**Results for crystals of space group P2/m, minimum direct gaps**

Below, the minimum direct gaps of 11 crystals of space group P2/m are shown. These values were obtained from LAK calculations in VASP 6.6.1. The crystal structures were relaxed beforehand with r2SCAN. This is a different method. The column of mean atomic mass comes from the formula, not from the calculations.

<table>
<tr><th>crystal</th><th>minimum direct gap (eV)</th><th>mean atomic mass (u)</th></tr>
<tr><td>PtSnS4</td><td>0.346</td><td>73.7</td></tr>
<tr><td>ZrHf3O8</td><td>4.377</td><td>62.9</td></tr>
<tr><td>PtSnO4</td><td>0.577</td><td>63.0</td></tr>
<tr><td>Pb3TeSe2</td><td>0.786</td><td>151.2</td></tr>
<tr><td>Hf3TiO8</td><td>2.912</td><td>59.3</td></tr>
<tr><td>Nb2O5</td><td>2.983</td><td>38.0</td></tr>
<tr><td>Y6ScGaN8</td><td>0.962</td><td>47.5</td></tr>
<tr><td>SiSn3O8</td><td>2.601</td><td>42.7</td></tr>
<tr><td>Pb8SeS7</td><td>1.042</td><td>122.6</td></tr>
<tr><td>Mg4ZrSnO8</td><td>4.502</td><td>31.1</td></tr>
<tr><td>TaNbO5</td><td>2.369</td><td>50.6</td></tr>
</table>

The minimum direct gap ranges from 0.346 eV for PtSnS4 to 4.502 eV for Mg4ZrSnO8. Crystals with a larger minimum direct gap mostly have a lower mean atomic mass. This is a tendency, not a strict rule. One exception is ZrHf3O8 compared with Y6ScGaN8: ZrHf3O8 has the larger minimum direct gap of the two (4.377 eV against 0.962 eV), yet its mean atomic mass is higher (62.9 u against 47.5 u). The same kind of deviation is also seen when Pb3TeSe2 is compared with PtSnS4. A larger minimum direct gap is computed for Pb3TeSe2 (0.786 eV against 0.346 eV). Even so, a higher mean atomic mass is computed for Pb3TeSe2 (151.2 u) than for PtSnS4 (73.7 u). Of these crystals, 7 contain oxygen. Their mean minimum direct gap is 2.903 eV. For the others, it is 0.784 eV.